**Computed maximum gap near the Fermi level, change in volume per atom and distance to the site's neighbours, sulfur-doped crystals that contain nitrogen**

Below are 10 sulfur-doped crystals that contain nitrogen with their maximum gap near the Fermi level, change in volume per atom and distance to the site's neighbours, all calculated with PBE using VASP 6.6.1.

```
crystal   crystal structure                     defect  max. gap near the Fermi level (eV)  change in volume (%)  mean distance to neighbours (Å)
AlN                wurtzite  S-doped, cell of 48 atoms                                3.81                 3.282                             2.25
Si5GeN8                  Cc  S-doped, cell of 28 atoms                                3.30                 4.294                             2.19
GaAlN2                P-4m2  S-doped, cell of 32 atoms                                2.09                 4.468                             2.30
ScGaN2                 R-3m  S-doped, cell of 28 atoms                                1.60                 4.609                             2.45
Al2GaN3                  Cm  S-doped, cell of 36 atoms                                2.77                 4.794                             2.28
Ga3AlN4                P3m1  S-doped, cell of 32 atoms                                1.70                 4.814                             2.29
Hf3Ge3N8                 R3  S-doped, cell of 28 atoms                                1.33                 4.953                             2.42
TaNO                 P2_1/c  S-doped, cell of 24 atoms                                1.70                 5.027                             2.36
Ge2SiN4              P2_1/m  S-doped, cell of 28 atoms                                1.72                 6.162                             2.22
InAlN2                 R-3m  S-doped, cell of 28 atoms                                1.25                 6.507                             2.47
```

Crystals with a larger maximum gap near the Fermi level mostly have a smaller distance to the site's neighbours. The tendency does not hold for S-doped Al2GaN3 against S-doped Ge2SiN4. With a maximum gap near the Fermi level of 2.77 eV against 1.72 eV, S-doped Al2GaN3 still has a distance to the site's neighbours of 2.28 Å, which is larger than the 2.22 Å of S-doped Ge2SiN4.